The table lists the minimum direct gap and electron affinity of 17 films with (010) faces, all calculated with r2SCAN in VASP. All crystals were taken in structures that had already been relaxed with PBE.

```
crystal           crystal structure                    film  minimum direct gap (eV)  electron affinity (eV)
La2YSc2InN6(010)                  –  7 Å, La at the surface                     0.62                   1.439
HfO2(010)                    P2_1/c                   7.8 Å                     2.35                   1.569
LaBO3(010)                   P2_1/m                  10.3 Å                     4.33                   2.342
SnPb2SeS2(010)                   Cm                   4.3 Å                     1.83                   3.158
GaAlN2(010)                  Pmc2_1                   5.5 Å                     2.76                   3.401
Sn2Sb2Se5(010)                   Cm                  11.8 Å                     1.14                   3.753
GeSnTeS(010)                     Cm                   8.4 Å                     1.18                   3.914
Ge2TeS(010)                      Cm                  12.1 Å                     1.13                   4.076
GaCuSeS(010)                     Cc                  11.7 Å                     1.28                   4.100
Pb5TeS4(010)                   C2/m                   6.5 Å                     0.53                   4.220
CuSbSe2(010)                   Pnma                   4.0 Å                     1.06                   4.332
Si2Ge2SnC(010)                   Cm                   7.4 Å                     0.52                   4.383
TiO2(010)                      Pnma                   7.5 Å                     3.67                   4.421
Sc2Se3(010)                    Pnma                   7.6 Å                     1.90                   4.574
HfTiO4(010)                  P2_1/c                   9.5 Å                     3.32                   4.626
GeSe2(010)                     Fdd2                  22.1 Å                     1.38                   4.653
TiSiO4(010)                  Pmn2_1                   9.0 Å                     3.55                   4.700
```

In this set of crystals, the minimum direct gap gave no clear indication of the electron affinity. Of the crystals in the table, 5 contain oxygen. Their minimum direct gap averaged 3.44 eV, whereas the others averaged 1.28 eV. The largest minimum direct gap in the table, 4.33 eV, was found for LaBO3(010). The smallest, 0.52 eV, was found for Si2Ge2SnC(010).